Below are 8 sheets that contain platinum with their density of states near the Fermi level and energy above the bulk. All values were calculated with PBE+D3(BJ) using VASP.

```
crystal	form	DOS within 0.2 eV of the Fermi level (states/eV per atom)	energy above the bulk (J/m²)
ZrPtTeSe3	2 layers	0.251	0.457
TaPtAs2Br2	2 layers	0.504	0.490
TiPtTeSe3	2 layers	0.243	0.519
HfPtTe2Se2	2 layers	0.241	0.548
HfPtTe2S2	2 layers	0.247	0.552
VPt2Se6	single layer	0.585	0.671
Pt2TeSeS2	3 layers	0.195	0.759
PdPtTe2Se2	2 layers	0.295	1.003
```

Here density of states near the Fermi level and energy above the bulk vary without a clear connection. The highest density of states near the Fermi level in the table belongs to VPt2Se6 (0.585 states/eV per atom), the lowest to Pt2TeSeS2 (0.195 states/eV per atom).